The table below lists gap between filled and empty levels and maximum atomic spin moment for 8 point defects in crystals that contain fluorine, all calculated with PBE0@PBE in GPAW. For the structures, we relied on a prior relaxation with PBEsol.

```
crystal,crystal structure,defect,gap between filled and empty levels (eV),max. spin moment of an atom (μB)
CaF2,I4/mmm,"H interstitial, +1.5% biaxial strain in the (001) plane, cell of 25 atoms",5.816,0.26
MgF2,rutile,"O-doped, cell of 24 atoms",5.104,0.51
KAlF4,P4/mbm,"F interstitial, cell of 25 atoms",4.457,0.46
K2PtF6,P-3m1,"H interstitial, cell of 28 atoms",3.847,0.66
K4PtGeF12,P-3m1,"H interstitial, cell of 37 atoms",3.652,0.65
CsBrF4,Immm,"F vacancy (site 1 of 3), cell of 23 atoms",3.482,0.37
LiF,rock salt,"F vacancy, cell of 53 atoms",3.146,0.03
Tl2SiF6,Fm-3m,"Hg-doped, cell of 36 atoms",2.259,0.46
```

The maximum atomic spin moment and the gap between filled and empty levels appear to vary independently across this table. At one end of the maximum atomic spin moment range we find the H interstitial in K2PtF6 with 0.66 μB, and at the other end the F vacancy in LiF with 0.03 μB. A mean maximum atomic spin moment of 0.59 μB holds for the 3 crystals that contain potassium, while the rest average 0.33 μB.